### Exercise: density and lattice parameter a for a set of crystals of space group P4mm that contain silicon

The values in the table were not taken from experiment but calculated with PBE in Quantum ESPRESSO: they gave the density and lattice parameter a of 6 crystals of space group P4mm that contain silicon.

| crystal | density (g/cm³) | a (Å) |
|---|---|---|
| Mn2Al2GaSi | 4.995 | 3.82 |
| Sc2V2SiGe | 4.787 | 3.76 |
| Li2Be2SiS | 1.870 | 3.66 |
| NiPtSi2 | 9.646 | 3.31 |
| CoRuSi2 | 7.256 | 3.08 |
| TaNi2Si | 10.515 | 2.90 |

In this set, the lattice parameter a ranged from 2.90 Å for TaNi2Si to 3.82 Å for Mn2Al2GaSi. On the whole, the density was lower where the lattice parameter a was larger. This did not hold for Mn2Al2GaSi and Li2Be2SiS. Although the lattice parameter a was larger for Mn2Al2GaSi (3.82 Å) than for Li2Be2SiS (3.66 Å), the density of Mn2Al2GaSi (4.995 g/cm³) was higher than that of Li2Be2SiS (1.870 g/cm³).